We used VASP with rev-vdW-DF2 to calculate the layer spacing and electron affinity of 13 sheets that contain chlorine. The table shows the values.

<table>
<tr><th>crystal</th><th>form</th><th>layer spacing (Å)</th><th>electron affinity (eV)</th></tr>
<tr><td>CoIrCl6</td><td>2 layers</td><td>5.6480</td><td>5.52</td></tr>
<tr><td>NiCl2</td><td>3 layers</td><td>5.7118</td><td>5.77</td></tr>
<tr><td>BeCl2</td><td>3 layers</td><td>5.7198</td><td>1.93</td></tr>
<tr><td>CoCl2</td><td>4 layers</td><td>5.7603</td><td>6.28</td></tr>
<tr><td>MnNi2Cl6</td><td>2 layers</td><td>5.7891</td><td>5.80</td></tr>
<tr><td>ZnCl2</td><td>4 layers</td><td>5.8258</td><td>3.81</td></tr>
<tr><td>ScAlCl6</td><td>2 layers</td><td>5.8512</td><td>4.38</td></tr>
<tr><td>Zn3CdCl8</td><td>2 layers</td><td>5.8650</td><td>3.97</td></tr>
<tr><td>CdCl2</td><td>4 layers</td><td>5.8728</td><td>4.64</td></tr>
<tr><td>PbCl2</td><td>turned 180°, Cl over Cl</td><td>6.7466</td><td>4.54</td></tr>
<tr><td>BiClO</td><td>2 layers</td><td>7.4611</td><td>5.01</td></tr>
<tr><td>AlClO</td><td>2 layers</td><td>7.8149</td><td>2.27</td></tr>
<tr><td>WCl2O2</td><td>2 layers</td><td>8.0562</td><td>6.24</td></tr>
</table>

The electron affinity shows no clear trend with the layer spacing. WCl2O2 has the largest layer spacing, at 8.0562 Å, and CoIrCl6 the smallest, at 5.6480 Å.